The table gives the band gap, effective electron mass and effective hole mass calculated for 12 crystals of three elements. The calculations were performed with GPAW with local orbitals at the LDA level. All calculations were performed on geometries previously relaxed with PBE+D3(BJ).

| crystal | structure | band gap (eV) | electron mass (mₑ) | hole mass (mₑ) |
|---|---|---|---|---|
| LiInBr4 | Cmmm | 1.1 | 0.25 | 1.2 |
| Sn3Se4S2 | Cm | 0.4 | 0.28 | 1.1 |
| AuBiO2 | P3m1 | 0.7 | 0.61 | 1.1 |
| W4Te3Se5 | P3m1 | 0.6 | 0.47 | 1.1 |
| LiGaBr4 | Cmmm | 0.8 | 0.24 | 1.1 |
| LiAlBr4 | Cmmm | 2.1 | 0.31 | 1.1 |
| WSeS | P-3m1 | 0.6 | 0.48 | 0.8 |
| PtSnS4 | C2/m | 0.5 | 0.39 | 0.5 |
| Al3Ga5S8 | P3m1 | 1.1 | 0.63 | 0.5 |
| In2SbI | P6_3mc | 0.5 | 0.39 | 0.4 |
| GaInS2 | P-6m2 | 0.8 | 0.14 | 0.3 |
| Al3Ga5Se8 | P3m1 | 0.9 | 0.47 | 0.3 |

For the crystals in the table, the effective hole mass gives no clear indication of the effective electron mass.